### Density, formation energy and band gap of crystals that contain strontium

WC calculations performed in SIESTA provide the density, formation energy and band gap of the 10 crystals that contain strontium collected here.

| crystal | structure | density (g/cm³) | formation energy (eV/atom) | band gap (eV) |
|---|---|---|---|---|
| SrTl | CsCl type | 7.3 | -0.557 | 0.000 |
| SrGe2 | CdI2 type | 5.1 | -0.615 | 0.000 |
| Sr2CaSe3 | P-3m1 | 4.4 | -2.205 | 2.205 |
| Sr2Br2O | Cmmm | 4.6 | -2.619 | 3.194 |
| Sr3CaO4 | Pm-3m | 4.7 | -3.027 | 3.186 |
| Sr3V2O8 | R-3m | 4.5 | -3.044 | 3.584 |
| Sr2HfNbO6 | I4/m | 6.8 | -3.374 | 0.000 |
| SrHfO3 | cubic perovskite | 7.6 | -3.547 | 3.644 |
| SrHfO3 | I4/mcm | 7.7 | -3.577 | 4.022 |
| BaSr2Hf3O9 | Cmmm | 7.9 | -3.653 | 3.575 |

Averaged over the 7 crystals that contain oxygen, the band gap is 3.029 eV. For the remaining crystals the mean is 0.735 eV. Band gap and formation energy are negatively correlated in this set: crystals whose band gap is larger mostly have a lower formation energy. Compared with Sr2HfNbO6, Sr2Br2O combines a larger band gap (3.194 eV versus 0.000 eV) with a higher formation energy (-2.619 eV/atom versus -3.374 eV/atom), contrary to the tendency stated above.